# Maximum atomic spin moment and maximum gap near the Fermi level of point defects in crystals that contain silicon

The 9 point defects in crystals that contain silicon in the table below were treated with HSE06+D3(BJ) in VASP 6.6.1, and their calculated maximum atomic spin moment and maximum gap near the Fermi level are listed. Prior to these calculations, all structures were relaxed with r2SCAN.

| crystal | crystal structure | defect | max. spin moment of an atom (μB) | max. gap near the Fermi level (eV) |
|---|---|---|---|---|
| MgSiAs2 | I-42d | As vacancy, cell of 31 atoms | 0.114 | 0.4 |
| Si3Ge3N8 | C2 | Bi-doped, cell of 28 atoms | 0.198 | 1.1 |
| SiC | zinc blende | Ga-doped, cell of 32 atoms | 0.072 | 2.0 |
| Si3SnC4 | P-43m | Ga-doped, cell of 64 atoms | 0.045 | 2.1 |
| SiGe5N8 | Pm | 10% In | 0.512 | 2.3 |
| MgZnSiO4 | Imma | Si vacancy, cell of 27 atoms | 0.434 | 2.5 |
| SnSiO4 | Cmmm | Si vacancy, cell of 23 atoms | 0.551 | 2.9 |
| Mg3ZnSi4N8 | P1 | 6.25% O | 0.225 | 3.2 |
| Al2SiO5 | Pnma | Al vacancy (4-fold site), cell of 31 atoms | 0.742 | 4.1 |

- In general, the maximum atomic spin moment tends to be larger where the maximum gap near the Fermi level is larger.
- Ga-doped Si3SnC4 and the As vacancy in MgSiAs2 depart from this pattern: with 2.1 eV against 0.4 eV, Ga-doped Si3SnC4 has the larger maximum gap near the Fermi level, yet its maximum atomic spin moment of 0.045 μB is smaller than the 0.114 μB found for the As vacancy in MgSiAs2.
- The largest maximum gap near the Fermi level in the table is that of the Al vacancy in Al2SiO5 (4.1 eV), and the smallest is that of the As vacancy in MgSiAs2 (0.4 eV).
- The mean maximum gap near the Fermi level is 3.2 eV for the 3 crystals that contain oxygen and 1.9 eV for those that do not.